## Values of elastic constant C13 and elastic constant C12 for a set of crystals of four elements

Here we compare 12 crystals of four elements by their elastic constant C13 and elastic constant C12. The values are not measured but calculated, with PET-OMAD-S in UPET. Do not count the mean atomic mass among the results. You can work it out from the formula.

| crystal | C13 (GPa) | C12 (GPa) | mean atomic mass (u) |
|---|---|---|---|
| CdRuSbP (R3m) | 42.2 | 168.88 | 92 |
| Ga4Sb2AsP (R3m) | 31.4 | 36.82 | 79 |
| ZnHg7Te5Se3 (R3m) | 31.0 | 35.13 | 147 |
| HfNbV2N4 (P-6m2) | 176.3 | 176.15 | 54 |
| Hf2Ti2CN (I-4m2) | 86.8 | 100.70 | 80 |
| TiTaNbAl5 (P4/mmm) | 73.5 | 114.24 | 57 |
| Zn2Cd4Se3S3 (P3m1) | 40.9 | 46.27 | 76 |
| Si3GeSnC3 (P3m1) | 84.5 | 86.17 | 39 |
| Mg3ZnHg2S6 (P3m1) | 43.6 | 50.29 | 61 |
| VWCN (R3m) | 213.9 | 225.95 | 65 |
| TaNbMoP3 (P-6) | 158.7 | 121.31 | 77 |
| MgAl2Se2S2 (I4_1md) | 62.7 | 51.72 | 43 |

There is a trend here. As the elastic constant C13 goes up, the elastic constant C12 tends to go up too. Expect some exceptions. The trend does not hold for every pair. Compare Si3GeSnC3 with CdRuSbP. The elastic constant C13 of Si3GeSnC3 is 84.5 GPa, that of CdRuSbP is 42.2 GPa. But the elastic constant C12 of Si3GeSnC3 is lower, at 86.17 GPa against 168.88 GPa. Which crystal has the highest elastic constant C12? It is VWCN, at 225.95 GPa. The lowest belongs to ZnHg7Te5Se3, at 35.13 GPa.